## Results for crystals that contain tellurium: effective hole mass and band gap

In the table that follows, 11 crystals that contain tellurium are listed together with their effective hole mass and band gap. These values were not measured but calculated, with MS2 in VASP 6.6.1. Relaxation of the crystal structures had been carried out earlier, with r2SCAN.

| crystal | hole mass (mₑ) | band gap (eV) |
|---|---|---|
| Ca4Te3Se (P-4m2) | 1.54 | 2.965 |
| Mg4Te3Se (P-4m2) | 0.53 | 2.767 |
| Cd12TeSeS10 (P1) | 0.40 | 1.090 |
| Zn4Te2SeS (P3m1) | 0.31 | 0.596 |
| Zn6Te4SeS (C222) | 0.23 | 1.323 |
| Zn4Te3Se (P-4m2) | 0.23 | 1.361 |
| Cd6Te4SeS (C222) | 0.20 | 0.819 |
| Ge3SnTe4 (Cm) | 0.19 | 0.424 |
| ZnCd6Te6Se (Cm) | 0.19 | 0.910 |
| Zn5HgTe6 (Cm) | 0.19 | 1.038 |
| Cd6HgTe6Se (Cm) | 0.15 | 0.590 |

In most cases, a crystal with a larger effective hole mass than another also had a larger band gap. An exception was found in Zn4Te2SeS and Zn5HgTe6. Although the effective hole mass was larger for Zn4Te2SeS (0.31 mₑ) than for Zn5HgTe6 (0.19 mₑ), the band gap of Zn4Te2SeS was smaller: 0.596 eV against 1.038 eV. Among the crystals of the table, Ca4Te3Se had the largest band gap, at 2.965 eV, and Ge3SnTe4 the smallest, at 0.424 eV.